The following table gives calculated values of minimum direct gap, electron affinity and ionisation energy for 15 films with (010) faces. All calculations used PBE and were run in CP2K 2026.2. The geometries used here come from an earlier relaxation with PBEsol.

```
crystal	crystal structure	film	minimum direct gap (eV)	electron affinity (eV)	ionisation energy (eV)
SiGeO4(010)	Pc	7.1 Å	3.021	4.99	8.003
YNbO4(010)	C2/c	16.4 Å	3.375	3.72	7.050
SnSiO4(010)	Cmmm	9.7 Å	1.401	5.55	6.920
Ge2N2O(010)	Cmc2_1	5.8 Å	1.702	4.65	6.353
GaAl3N4(010)	Cm	7.8 Å	2.533	3.14	5.669
Al2In3SbP4(010)	Cm	4.1 Å	1.738	3.92	5.662
Cd2SnO4(010)	Pbam	5.0 Å	0.908	4.74	5.646
Ge4TeSeS2(010)	Cm	4.0 Å	1.078	4.03	5.058
AlBN2(010)	Cm	5.3 Å	1.976	3.01	4.988
PdPtSe4(010)	P2_1/c	8.9 Å	0.446	4.44	4.694
AlInCu2O4(010)	C2/m	4.6 Å	0.388	4.25	4.608
GeSnTeSe(010)	Cm	4.2 Å	0.794	3.82	4.527
Al5InN6(010)	C2/m	13.3 Å	0.416	4.08	4.491
GeSnTe2(010)	Cm	4.3 Å	0.693	3.95	4.476
YSc2In2N5(010)	Immm	7.0 Å	0.814	3.15	3.967
```

At one end of the minimum direct gap range stands YNbO4(010) with 3.375 eV. At the other end stands AlInCu2O4(010) with 0.388 eV. In general, the larger the minimum direct gap, the higher the ionisation energy, although the trend is not strict. An exception: YSc2In2N5(010) has a larger minimum direct gap than AlInCu2O4(010) (0.814 eV and 0.388 eV), but the ionisation energy of YSc2In2N5(010), 3.967 eV, is lower than that of AlInCu2O4(010), 4.608 eV.